# A comparison of effective electron mass and volume per atom across crystals of space group R32

Calculations with vdW-DF-cx in SIESTA provide the effective electron mass and volume per atom of 7 crystals of space group R32, which are set out in the table below.

| crystal | electron mass (mₑ) | volume per atom (Å³) |
|---|---|---|
| Sc2H3Br3 | 0.825 | 15.96 |
| LaYAl2S6 | 0.782 | 19.87 |
| LaYAl2Se6 | 0.734 | 23.28 |
| YAlO3 | 0.467 | 11.47 |
| LuYO3 | 0.435 | 14.00 |
| YInO3 | 0.317 | 13.88 |
| AlInO3 | 0.244 | 10.83 |

The largest volume per atom in the table is found for LaYAl2Se6, namely 23.28 Å³, and the smallest for AlInO3, namely 10.83 Å³. There is a general tendency for the volume per atom to increase along with the effective electron mass: a larger effective electron mass usually goes together with a larger volume per atom. The comparison between Sc2H3Br3 and LaYAl2Se6 does not fit this picture. The effective electron mass of Sc2H3Br3 is 0.825 mₑ, larger than the 0.734 mₑ of LaYAl2Se6, but the volume per atom of Sc2H3Br3 is smaller, at 15.96 Å³ compared with 23.28 Å³.